**Densities of states near the Fermi level of crystals of two elements**

The workflow computed densities of states near the Fermi level for 16 crystals of two elements. It used PBEsol as the method and FLEUR as the program. The results are collected in the following table. PBE was used for an earlier relaxation of the crystal structures. The mean atomic mass is fixed by the composition. The calculations play no part in it.

| crystal | structure | DOS within 0.2 eV of the Fermi level (states/eV per atom) | mean atomic mass (u) |
|---|---|---|---|
| ZrNb5 | P2/m | 1.5 | 92.63 |
| La3In | Cu3Au type | 1.5 | 132.89 |
| CuPt3 | Pmmm | 1.4 | 162.20 |
| Ti7Nb2 | P-6m2 | 1.3 | 57.88 |
| CaNi5 | P6/mmm | 1.3 | 55.59 |
| Zr7Nb2 | P-6m2 | 1.2 | 91.60 |
| Co3Pd2 | R-3m | 1.0 | 77.93 |
| Au5Pt3 | P4mm | 0.7 | 196.26 |
| Ni2P | P-62m | 0.6 | 49.45 |
| Ta3Ge5 | Pmmm | 0.5 | 113.25 |
| GaSn | NiAs type | 0.4 | 94.22 |
| Mg3Au | P6_3/mmc | 0.3 | 67.47 |
| WP2 | C2/m | 0.3 | 81.93 |
| InAu2 | Amm2 | 0.3 | 169.59 |
| SiSn | R3m | 0.1 | 73.40 |
| TaN | WC type | 0.0 | 97.48 |

No clear tendency links the mean atomic mass to the density of states near the Fermi level in these data. Compare ZrNb5 with GaSn. Their mean atomic mass values, 92.63 u and 94.22 u, are nearly the same. Their density of states near the Fermi level values, 1.5 states/eV per atom and 0.4 states/eV per atom, are clearly different. Consider the 3 crystals that contain niobium. Their density of states near the Fermi level averages 1.3 states/eV per atom. The remaining crystals average 0.6 states/eV per atom.